### The mean nearest-neighbour distance, band gap and formation energy of crystals that contain rubidium

Using VASP and r2SCAN, we obtained the mean nearest-neighbour distance, band gap and formation energy of 21 crystals that contain rubidium, listed in the table that follows.

```
crystal             structure  mean nearest-neighbour distance (Å)  band gap (eV)  formation energy (eV/atom)
RbCdF3       cubic perovskite                               2.3973          3.901                       -2.71
RbCaCO3F                P-6m2                               1.7992          4.962                       -2.62
RbYBr2Cl2                 R3m                               2.8837          4.568                       -2.30
RbIn2MoF6               Fm-3m                               2.3491          0.616                       -2.29
Rb2TiCl6                Fm-3m                               2.6131          2.482                       -2.11
RbBr                rock salt                               3.4631          4.888                       -2.09
Rb2ScTlCl6             P4/mmm                               2.7962          0.000                       -1.94
CsRbLiInCl6               R3m                               2.7471          3.991                       -1.93
RbCdCl3                P6_3mc                               2.8293          4.207                       -1.72
Rb2AlTlCl6             P4/mmm                               2.7354          0.000                       -1.63
Rb2TaBr6                Fm-3m                               2.8286          0.000                       -1.61
RbPbBr3      cubic perovskite                               3.2032          2.024                       -1.53
RbInBr4                P2_1/c                               2.7620          2.360                       -1.44
Rb2Pt3Se2S2              Fmm2                               2.6661          1.411                       -0.83
Rb2SnAs2                 Ibam                               3.0103          1.182                       -0.55
RbCu4S3                P4/mmm                               2.4561          0.000                       -0.54
RbZn4As3               P4/mmm                               2.6548          0.297                       -0.40
Rb3Bi                P6_3/mmc                               3.7426          0.000                       -0.38
RbSrAu10               P6/mmm                               2.8986          0.000                       -0.35
RbIn6Ni4                P-6m2                               2.6949          0.000                       -0.07
RbN3                   I4/mcm                               1.7190          0.000                        1.17
```

On the whole, the band gap falls as the formation energy rises. Rb2Pt3Se2S2 and Rb2ScTlCl6 run against this pattern. Rb2Pt3Se2S2 has the higher formation energy (-0.83 eV/atom vs. -1.94 eV/atom), and still its band gap, 1.411 eV, is larger than the 0.000 eV found for Rb2ScTlCl6. RbYBr2Cl2 (-2.30 eV/atom) and RbIn2MoF6 (-2.29 eV/atom) match closely in formation energy. Their band gap, however, is 4.568 eV and 0.616 eV, respectively.